Calculated band gap and ionisation energy of films that contain strontium

Calculated values of band gap and ionisation energy are reported here for 8 films that contain strontium. All calculations used PBE as implemented in VASP. The geometries were taken from a previous relaxation with PBEsol.

```
crystal	crystal structure	film	band gap (eV)	ionisation energy (eV)
SrAl2Si2(11-20)	P-3m1	4.2 Å	0.69	4.06
Sr2PH(11-20)	P3m1	4.4 Å	1.45	3.19
SrSiN2(010)	P2_1/c	3.6 Å	1.49	3.19
BaSrTe2(110)	–	9 Å, Ba at the surface	1.53	3.90
Ba3Sr2S5(110)	–	11 Å, Sr at the surface	1.65	4.09
SrTe(110)	rock salt	9.4 Å	1.69	4.22
SrMgS2(001)	–	10 Å, Sr at the surface	1.95	4.47
SrF2(111)	fluorite	10.0 Å	6.43	7.69
```

Where the band gap is larger, the ionisation energy is usually higher too. The tendency does not hold for SrSiN2(010) compared with SrAl2Si2(11-20). With band gap values of 1.49 eV and 0.69 eV, their ionisation energies are 3.19 eV and 4.06 eV, so the ionisation energy of SrSiN2(010) is lower. The largest band gap in the table belongs to SrF2(111) (6.43 eV), the smallest to SrAl2Si2(11-20) (0.69 eV).